### Computed mean nearest-neighbour distances for crystals that contain indium

For 19 crystals that contain indium, the table reports the mean nearest-neighbour distances as calculated with HISS in the unnamed code. The formula of each crystal fixes its mean atomic mass, so this column is not a calculated result.

```
crystal,structure,mean nearest-neighbour distance (Å),mean atomic mass (u)
InBi,zinc blende,2.90,161.90
Zn3In3As2PTe3,Cm,2.50,92.02
MgGaInSe4,R3m,2.50,74.96
In2BiSb,P-4m2,2.84,140.09
AlInAu2O4,R-3m,2.04,74.97
AlGaIn2Te4,I-42m,2.82,104.59
Al2In2P3N,Pmm2,2.20,48.82
In2Ag,antifluorite,2.87,112.50
Al2GaIn2P5,R3m,2.39,50.82
GaIn3N4,P-43m,2.03,58.78
Al3InP4,Pmm2,2.38,39.96
InAuSe2,R-3m,2.79,117.43
In2Co,Fddd,2.62,96.19
ZnInPTe,R3m,2.47,84.69
Zn3In3AsP2Te3,Cm,2.48,88.36
In2Au,antifluorite,2.84,142.20
InCuSe2,R-3m,2.73,84.08
Al3InSb4,Pmm2,2.68,85.35
InCuO2,R-3m,1.92,52.59
```

Of all entries, InBi has the largest mean nearest-neighbour distance (2.90 Å) and InCuO2 the smallest mean nearest-neighbour distance (1.92 Å). As a rule, the mean atomic mass is higher where the mean nearest-neighbour distance is larger, with some exceptions. Against the trend, the mean atomic mass of InCuSe2 is lower than that of Zn3In3As2PTe3, 84.08 u against 92.02 u, although its mean nearest-neighbour distance is larger, 2.73 Å against 2.50 Å.